Young's modulus and transverse speed of sound of crystals that contain sulfur

Listed: Young's modulus and transverse speed of sound of 10 crystals that contain sulfur, computed with SevenNet-l3i5 in SevenNet 0.13.0. Calculations of this kind do not show whether all of these crystals can be made. Some exist only on paper.

\begin{tabular}{lrrr}
\hline
crystal & structure & Young's modulus (GPa) & transverse speed of sound (km/s) \\
\hline
Pb3TeSeS & P3m1 & 55.4 & 1.7 \\
Cd4PbS5 & C2/m & 70.1 & 2.1 \\
InAg2BS4 & I-4 & 45.0 & 1.9 \\
HgS & wurtzite & 36.8 & 1.4 \\
Cd3SnS4 & Cmmm & 59.5 & 2.0 \\
Zn5Cd3S8 & P3m1 & 55.9 & 2.2 \\
LuS & rock salt & 81.1 & 1.8 \\
ZnCdHg2S4 & Amm2 & 43.3 & 1.6 \\
ZnHgS2 & Cm & 50.9 & 1.8 \\
Gd8Se3SO8 & P-3m1 & 128.0 & 2.6 \\
\hline
\end{tabular}

At 2.6 km/s, the transverse speed of sound of Gd8Se3SO8 is the highest in the table. The lowest is that of HgS, at 1.4 km/s. Where the Young's modulus is higher, the transverse speed of sound is usually higher as well. The trend is not followed by LuS and Zn5Cd3S8. The Young's modulus of LuS is higher (81.1 GPa, against 55.9 GPa for Zn5Cd3S8), while the transverse speed of sound of LuS, at 1.8 km/s, is lower than the 2.2 km/s of Zn5Cd3S8. With almost equal Young's modulus, 55.4 GPa for Pb3TeSeS and 55.9 GPa for Zn5Cd3S8, the two still differ clearly in transverse speed of sound (1.7 km/s and 2.2 km/s). The 3 crystals that contain mercury have a mean transverse speed of sound of 1.6 km/s, the others a mean of 2.0 km/s.